Exercise: comparing volume per atom, density and formation energy across crystals that contain tellurium

Using PET-OMat-S as implemented in UPET 0.3.1, the volume per atom, density and formation energy were calculated for 11 crystals that contain tellurium. The results are shown below.

```
crystal	volume per atom (Å³)	density (g/cm³)	formation energy (eV/atom)
Tl2Te5 (I4/m)	37.447	6.6	-0.053
Cd5HgTe4Se2 (P3m1)	34.316	5.8	-0.437
GeBiSbTe4 (I-4m2)	33.170	6.5	-0.037
MgZn3Te4 (P3m1)	30.792	4.9	-0.566
MnZn5Te6 (P3m1)	30.004	5.3	-0.411
TaVTe8 (P422)	29.386	7.1	-0.223
KCuTe (P4/nmm)	27.586	4.6	-0.520
Ge8Te7S (Pmmm)	26.203	6.0	-0.074
Ca2Hg2TeC (P-6)	24.472	7.0	0.012
Zn6Cd2Te2SeS5 (Cmm2)	24.285	4.8	-0.640
MnZnTeSe (P3m1)	22.127	6.1	-0.247
```

On the whole, a higher density goes with a higher formation energy in this table. A case that runs against it is TaVTe8, whose density of 7.1 g/cm³ exceeds the 6.5 g/cm³ of GeBiSbTe4, while its formation energy of -0.223 eV/atom is lower than the value for GeBiSbTe4, -0.037 eV/atom.

Of the crystals in the table, TaVTe8 has the highest density, 7.1 g/cm³, and KCuTe the lowest, 4.6 g/cm³. If we separate the 4 crystals that contain zinc from the rest, the mean density is 5.3 g/cm³ for the first group and 6.2 g/cm³ for the second.